# Table of calculated band gaps for crystals of space group P3m1

For 10 crystals of space group P3m1, the band gaps were calculated with GFN1-xTB using tblite 0.8.0. The results are collected in the following table. The geometries were taken from an earlier relaxation carried out with PBE. The column for mean atomic mass is computed from the formula of each crystal and is independent of the method used.

| crystal | band gap (eV) | mean atomic mass (u) |
|---|---|---|
| Si6Ge9Sn | 0.00 | 59 |
| Si7SnC8 | 1.81 | 26 |
| HfSi7C8 | 1.50 | 29 |
| SiGe11 | 0.00 | 69 |
| Si7GeC8 | 2.18 | 23 |
| Si5Ge2SnC4 | 0.00 | 38 |
| Si7Ge9 | 0.19 | 53 |
| Si5SnC6 | 2.07 | 28 |
| Si7PbC8 | 1.35 | 31 |
| TaSi7C8 | 0.00 | 30 |

Descending one group of the periodic table gives the series Si7GeC8 2.18 eV, Si7SnC8 1.81 eV, Si7PbC8 1.35 eV. The band gap decreases steadily along it. In general, the mean atomic mass is lower where the band gap is larger, with some exceptions. Not every pair follows the trend, however. Si7Ge9 has a larger band gap than TaSi7C8, with 0.19 eV compared with 0.00 eV, but its mean atomic mass of 53 u is higher than the 30 u of TaSi7C8. For the 7 crystals that contain carbon, the band gap averages 1.27 eV. The corresponding figure for the other crystals is 0.06 eV.